Calculated band gap and effective electron mass of single layers

Calculations with PBEsol, run in ABINIT, supply the band gap and effective electron mass of the 8 single layers in the table. The structures we use had previously been relaxed with a different method, PBE.

| crystal | band gap (eV) | electron mass (mₑ) |
|---|---|---|
| CuCl | 1.465 | 0.5 |
| CuBr | 1.506 | 0.4 |
| CuI | 2.043 | 0.3 |
| InI | 2.068 | 0.2 |
| GaN | 2.160 | 0.2 |
| InBr | 2.327 | 0.3 |
| AlN | 2.925 | 0.5 |
| BN | 4.602 | 0.9 |

CuCl has the smallest band gap of the set and BN the largest, with 1.465 eV and 4.602 eV. Across the table, the band gap and the effective electron mass appear unrelated. A mean band gap of 3.229 eV characterizes the 3 crystals that contain nitrogen, while the remaining crystals average 1.882 eV.